# Results for crystals that contain selenium: calculated elastic constant C11, elastic constant C12 and Debye temperature

Listed below are the elastic constant C11, elastic constant C12 and Debye temperature of 6 crystals that contain selenium, as obtained from calculations at the PBE+D4 level with CP2K 2026.2. Unlike the other columns, the mean atomic mass is not a result of the calculations but is obtained from the formula of each crystal.

```
crystal        structure  C11 (GPa)  mean atomic mass (u)  C12 (GPa)  elastic Debye temperature (K)
Li4SeS              R-3m       78.6                 23.13         18                            466
Li2Se       antifluorite       70.8                 30.95         20                            392
Zn2SeS             P-4m2      118.5                 60.45         34                            303
Zn3HgSe2S2          P3m1       94.1                 77.35         49                            241
CuSe         zinc blende       84.2                 71.26         75                            157
La2Se2S            P-6m2       75.5                 93.56         69                            154
```

For most pairs of crystals in the table, the one with the higher mean atomic mass has the lower Debye temperature. Zn3HgSe2S2 and CuSe go against this tendency. Zn3HgSe2S2 has the higher mean atomic mass of the two (77.35 u against 71.26 u). Yet its Debye temperature is higher: 241 K against 157 K. Li4SeS shows the highest Debye temperature in the set, 466 K, while the lowest Debye temperature, 154 K, is found for La2Se2S.